# Effective electron mass, effective hole mass, mean nearest-neighbour distance and band gap in crystals that contain aluminium

The table lists the effective electron mass, effective hole mass, mean nearest-neighbour distance and band gap of 7 crystals that contain aluminium. All values were calculated with vdW-DF-C09 in SIESTA.

| crystal | structure | electron mass (mₑ) | hole mass (mₑ) | mean nearest-neighbour distance (Å) | band gap (eV) |
|---|---|---|---|---|---|
| YAl3P2N2 | Cm | 0.363 | 0.51 | 2.080 | 0.740 |
| Al4Cu2AsPSe4 | C222 | 0.189 | 0.40 | 2.409 | 0.887 |
| YAl3PN3 | Cm | 0.342 | 0.40 | 1.990 | 1.228 |
| ScAlBi2O6 | R3 | 1.179 | 0.96 | 2.048 | 1.707 |
| Al2Cu2SeS3 | C2 | 0.228 | 0.56 | 2.297 | 1.755 |
| MgAlGaO4 | R3m | 0.299 | 0.98 | 1.938 | 2.813 |
| ScAlO3 | R3c | 3.284 | 1.08 | 1.918 | 4.727 |

The band gap is largest for ScAlO3, at 4.727 eV. It is smallest for YAl3P2N2, at 0.740 eV. The band gap and the effective hole mass tend to rise together. A larger band gap usually goes with a larger effective hole mass. YAl3PN3 and YAl3P2N2 go against this trend. YAl3PN3 has the larger band gap of the two, 1.228 eV against 0.740 eV. Yet its effective hole mass is smaller: 0.40 mₑ against 0.51 mₑ. The 3 crystals that contain oxygen have a mean band gap of 3.082 eV. The others have a mean of 1.152 eV.